**Worked example: defect formation energy and maximum shift of a host atom of point defects in crystals that contain silver**

Consider 7 point defects in crystals that contain silver. For each of them, defect formation energy and maximum shift of a host atom were calculated with r2SCAN+D3(BJ), using the unnamed plane-wave code, and the results are collected in the table.

| crystal | crystal structure | defect | defect formation energy (eV) | max. shift of a host atom (Å) |
|---|---|---|---|---|
| BaAgBi | P6_3/mmc | H interstitial, cell of 25 atoms | 0.537 | 0.31 |
| Cu3AgO2 | R-3m | Ag-on-Cu antisite, cell of 24 atoms | 0.635 | 0.24 |
| In4CuAg | I422 | Cu-on-In antisite, cell of 24 atoms | 0.818 | 0.10 |
| Mg4Ag3Au | Im-3m | Mg-on-Au antisite, cell of 64 atoms | 1.176 | 0.10 |
| CsKAg4IBrCl4 | Pm | H interstitial, cell of 25 atoms | 1.420 | 2.14 |
| AgCNO | Cmcm | Ag interstitial, cell of 33 atoms | 2.094 | 1.48 |
| Nb3Ag | P2/m | Ag vacancy, cell of 31 atoms | 2.539 | 0.19 |

For this set, knowing maximum shift of a host atom tells us little about defect formation energy. The defects are neutral, and their energies are for atoms exchanged with the pure elements.